### Survey of lattice parameters a in crystals with the antifluorite structure

For this screening we calculated the lattice parameters a of 15 crystals with the antifluorite structure using PET-MAD-S 1.6+D3(BJ) as implemented in UPET 0.3.1, and the results are collected in the table. The mean atomic mass listed for each crystal is fixed by its formula and is not an outcome of the calculations.

| crystal | mean atomic mass (u) | a (Å) |
|---|---|---|
| Li2O | 10.0 | 4.5275 |
| Mg2C | 20.2 | 5.4029 |
| Na2O | 20.7 | 5.4392 |
| Li2S | 15.3 | 5.6277 |
| Mg2Si | 25.6 | 6.2919 |
| Mg2Ge | 40.4 | 6.3257 |
| Li2Te | 47.2 | 6.4209 |
| Na2S | 26.0 | 6.4462 |
| Mg2Sn | 55.8 | 6.7054 |
| Na2Se | 41.7 | 6.7059 |
| Rb2O | 62.3 | 6.7072 |
| K2S | 36.8 | 7.3244 |
| K2Se | 52.4 | 7.5939 |
| Rb2S | 67.7 | 7.6945 |
| K2Te | 68.6 | 8.0779 |

K2Te stands out with the largest lattice parameter a in the table (8.0779 Å), and Li2O has the smallest lattice parameter a (4.5275 Å). The lattice parameter a and the mean atomic mass follow each other fairly well. A larger lattice parameter a usually means a higher mean atomic mass. Not every crystal fits, though. K2S has a lattice parameter a of 7.3244 Å against 6.4209 Å for Li2Te, but its mean atomic mass, at 36.8 u, is lower than the 47.2 u of Li2Te. We also see an exception in Na2S compared with Mg2Ge. At 6.4462 Å, Na2S has a larger lattice parameter a than Mg2Ge (6.3257 Å), but a lower mean atomic mass (26.0 u against 40.4 u). A clean group trend shows up in K2S 7.3244 Å, K2Se 7.5939 Å, K2Te 8.0779 Å. As one element moves down its group, the lattice parameter a goes up each time.